We calculated the density and volume per atom of 11 crystals that contain hydrogen using PET-MAD-S 1.6 as implemented in UPET. The table below collects the values. The mean atomic mass in the table was not a result of the calculations. It followed directly from the chemical formula. Calculations of this kind did not show whether all of these crystals could actually be made, and some of them existed only on paper.

```
crystal                    mean atomic mass (u)  density (g/cm³)  volume per atom (Å³)
LiPbH3 (cubic perovskite)                  43.4              6.8                10.573
YGaH2Se2 (Pmm2)                            53.1              5.7                15.540
InCuH2O2 (P-4m2)                           35.4              5.3                10.996
YGaH2O4 (Pm)                               28.1              4.8                 9.645
Ba2CuH6 (Cmce)                             38.3              4.7                13.406
Ba2HF3 (R3m)                               55.4              4.6                19.880
InH2F (P4/mmm)                             34.0              3.8                15.030
NaSnHBr2 (P4/mmm)                          60.5              3.7                27.211
MgCuH3F (Amm2)                             18.3              3.2                 9.521
MgHF (half-Heusler)                        14.8              2.6                 9.551
KHCl2 (I4/mcm)                             27.8              2.0                23.464
```

Where the mean atomic mass was higher, the volume per atom was usually larger too. Not every pair followed this tendency. LiPbH3 had the higher mean atomic mass (43.4 u against 27.8 u for KHCl2), yet its volume per atom was smaller: 10.573 Å³ against 23.464 Å³. YGaH2O4 and KHCl2 matched closely in mean atomic mass, with 28.1 u and 27.8 u, while their volumes per atom of 9.645 Å³ and 23.464 Å³ were clearly apart. No crystal in the table exceeded the volume per atom of NaSnHBr2, which came to 27.211 Å³, and none fell below the 9.521 Å³ of MgCuH3F.